Crystals of space group Pmmm: density, formation energy and mean nearest-neighbour distance

Using PET-OMAD-S as implemented in UPET 0.3.1, we obtain the density, formation energy and mean nearest-neighbour distance of 9 crystals of space group Pmmm, shown in the table.

| crystal | density (g/cm³) | formation energy (eV/atom) | mean nearest-neighbour distance (Å) |
|---|---|---|---|
| Sc3InN4 | 5.5 | −1.499 | 2.237 |
| Sc4AlInN6 | 5.1 | −1.513 | 2.186 |
| Cs2Pb2Br3Cl3 | 4.5 | −1.464 | 3.085 |
| NbWMo2Ge8 | 9.6 | −0.223 | 2.681 |
| Ti2VMoSi4 | 5.3 | −0.457 | 2.507 |
| Ba2AuSbSe4 | 6.3 | −0.858 | 2.948 |
| YScAl2N4 | 4.7 | −1.353 | 2.175 |
| TiNb7N8 | 8.1 | −1.279 | 2.164 |
| Li3Cu3AsN | 3.2 | 0.102 | 2.042 |

The density and the formation energy show no clear relation in this table. The 3 crystals that contain scandium have a mean formation energy of −1.455 eV/atom, and the others one of −0.697 eV/atom.